# Films that contain scandium compared by surface energy and mean nearest-neighbour distance

This memo covers 11 films that contain scandium. Their surface energy and mean nearest-neighbour distance come from PET-MAD-S 1.6+D3(BJ) calculations run in UPET and are given in the table that follows.

```
crystal         crystal structure    film  surface energy (J/m²)  mean nearest-neighbour distance (Å)
Sc4InN5(100)                 C2/m   9.2 Å                  3.892                                 2.09
Y2Sc2InN5(100)               C2/m  14.3 Å                  3.520                                 2.17
YSc2Al2N5(100)               C2/m   4.6 Å                  3.472                                 1.89
YScN2(100)                 P4/nmm   5.0 Å                  3.072                                 2.15
Sc2InN3(100)               P2_1/m  16.6 Å                  2.977                                 2.18
YSc4N5(100)                  I4/m   7.2 Å                  2.081                                 2.10
ScN(001)                rock salt  15.8 Å                  1.827                                 2.21
Sc5AlN6(100)                 C2/m   6.7 Å                  1.666                                 2.14
Sc3Al2N5(110)              I4/mmm   6.5 Å                  1.578                                 2.05
YSc2InN4(100)               I-4m2   4.6 Å                  1.332                                 2.19
Sc2O3(0001)                 P-3m1  11.1 Å                  0.910                                 2.10
```

In this table, mean nearest-neighbour distance and surface energy show no clear relation to each other. The largest mean nearest-neighbour distance in the table belongs to ScN(001), and the smallest mean nearest-neighbour distance belongs to YSc2Al2N5(100).